### Calculated values: density, lattice parameter a and effective hole mass of crystals of space group P-6m2

For 6 crystals of space group P-6m2 I calculated density, lattice parameter a and effective hole mass with rSCAN. The runs were done in VASP, and the results are in the table.

```
crystal,density (g/cm³),a (Å),hole mass (mₑ)
KSr2AsI2,3.91,4.56,0.988
NaSr2AsI2,4.06,4.49,1.125
RbSr2AsI2,4.11,4.58,0.963
CsSr2AsI2,4.27,4.61,0.964
Sc2GaInO6,5.12,3.41,1.274
GaInBi2O6,8.10,3.66,1.309
```

- There is an inverse tendency between lattice parameter a and effective hole mass. Where the lattice parameter a is larger, the effective hole mass is mostly smaller.
- CsSr2AsI2 goes against this: its lattice parameter a is larger than that of RbSr2AsI2 (4.61 Å against 4.58 Å), yet its effective hole mass is larger (0.964 mₑ against 0.963 mₑ).
- For NaSr2AsI2 1.125 mₑ, KSr2AsI2 0.988 mₑ, RbSr2AsI2 0.963 mₑ, CsSr2AsI2 0.964 mₑ, where one element moves down its group, effective hole mass changes direction along the way.
- Effective hole mass ranges from 0.963 mₑ for RbSr2AsI2 to 1.309 mₑ for GaInBi2O6.